Each row of the table is one of 14 point defects in crystals that contain arsenic. The columns give the defect formation energy, maximum shift of a host atom and outward shift of the neighbours. All entries were obtained with SevenNet-l3i5 in SevenNet 0.13.0.

| crystal | crystal structure | defect | defect formation energy (eV) | max. shift of a host atom (Å) | mean outward shift of neighbours (Å) |
|---|---|---|---|---|---|
| Al2AsP | P3m1 | As-on-Al antisite (next to 1 As and 3 P), cell of 32 atoms | 1.80 | 0.060 | 0.045 |
| Ga6AsP5 | Pmm2 | As-on-P antisite (site 2 of 3), cell of 24 atoms | 0.15 | 0.073 | 0.068 |
| K4ZnAsP | R3m | P-on-As antisite, cell of 28 atoms | 0.21 | 0.084 | -0.060 |
| Al3Ga2Sb2As3 | Cm | Al-on-Sb antisite (next to 3 Al and 1 Ga), cell of 30 atoms | 1.55 | 0.090 | -0.059 |
| B2SbAs | R3m | B vacancy (next to 3 As and 1 Sb), cell of 31 atoms | 0.95 | 0.095 | -0.030 |
| Li2Fe2AsP | Cmm2 | Fe-on-P antisite, +1% biaxial strain in the (110) plane, cell of 24 atoms | 3.04 | 0.102 | -0.062 |
| In2AsP | P-4m2 | In-on-As antisite, cell of 32 atoms | 1.64 | 0.117 | 0.114 |
| AlGa2AsP2 | P3m1 | P-on-Al antisite, cell of 24 atoms | 1.97 | 0.119 | -0.003 |
| CrAsP | C2/m | P-on-As antisite, cell of 36 atoms | -0.37 | 0.125 | -0.048 |
| AlGa6SbAs6 | Cm | Ga vacancy (site 2 of 6), cell of 27 atoms | 2.07 | 0.249 | -0.230 |
| Al2Ga5As5P2 | R3m | Ga vacancy (site 5 of 5), cell of 41 atoms | 2.92 | 0.307 | -0.117 |
| Al4AsP3 | Amm2 | P vacancy (site 2 of 2), cell of 31 atoms | 4.07 | 0.439 | -0.194 |
| Ga2AsP | Cm | As vacancy (site 1 of 2), cell of 31 atoms | 2.62 | 0.538 | -0.174 |
| Al3Ga3As5N | Pmm2 | Ga vacancy (site 1 of 3), cell of 23 atoms | 2.11 | 0.689 | -0.179 |

In most pairs of crystals, the one with the larger maximum shift of a host atom has the smaller outward shift of the neighbours. The In-on-As antisite in In2AsP does not fit this pattern when set beside the P-on-As antisite in K4ZnAsP. Its maximum shift of a host atom is larger, 0.117 Å against 0.084 Å. Its outward shift of the neighbours is larger, 0.114 Å against -0.060 Å. The maximum shift of a host atom ranges from 0.060 Å for the As-on-Al antisite in Al2AsP to 0.689 Å for the Ga vacancy in Al3Ga3As5N. The defects are neutral. Their energies refer to atoms exchanged with the pure elements.